# Films that contain chlorine and their ionisation energy and band gap

The table below lists the ionisation energy and band gap of 14 films that contain chlorine. All values were calculated with PBE in Quantum ESPRESSO 7.5. The calculations used structures that had previously been relaxed with PBEsol.

```
crystal           crystal structure                              film  ionisation energy (eV)  band gap (eV)
LiCl(001)                 rock salt                            15.4 Å                   7.053          5.942
NaClO3(001)                  P2_1/m                            18.7 Å                   6.739          5.068
NaCl(001)                 rock salt                             8.4 Å                   6.706          5.077
CsCl(001)                 rock salt                             6.9 Å                   5.773          4.698
Si3Cl(111)                        –  9 Å, H-capped, Cl at the surface                   5.700          0.928
Sr4H7Cl(001)                      –           14 Å, Cl at the surface                   5.599          3.267
Na4H2ICl(11-20)                   –             7 Å, I at the surface                   5.308          3.322
CuCl(11-20)                wurtzite                             7.4 Å                   5.295          1.400
LiAgCl2(10-10)                 R-3m                             4.3 Å                   5.242          1.532
Na4H2BrCl(11-20)                  –            7 Å, Br at the surface                   5.051          3.330
Cu2BrCl(010)                 Pmc2_1                            19.9 Å                   4.988          0.857
Na2HCl(11-20)                     –            7 Å, Cl at the surface                   4.828          3.328
GeSnPCl(11-20)                  R3m                             7.8 Å                   4.630          0.477
Na4H2ClF(11-20)                   –             7 Å, F at the surface                   4.009          2.880
```

The band gap and the ionisation energy tended to rise together: where the band gap was larger, the ionisation energy was usually higher as well. This did not hold for Na2HCl(11-20) and Si3Cl(111). The band gap of Na2HCl(11-20), 3.328 eV, exceeded that of Si3Cl(111), 0.928 eV, but the ionisation energy of Na2HCl(11-20) was lower, at 4.828 eV against 5.700 eV. The ionisation energy ranged from 4.009 eV for Na4H2ClF(11-20) to 7.053 eV for LiCl(001). For the rest of the table the mean ionisation energy was 5.792 eV, whereas for the 5 crystals that contain hydrogen it was 4.959 eV.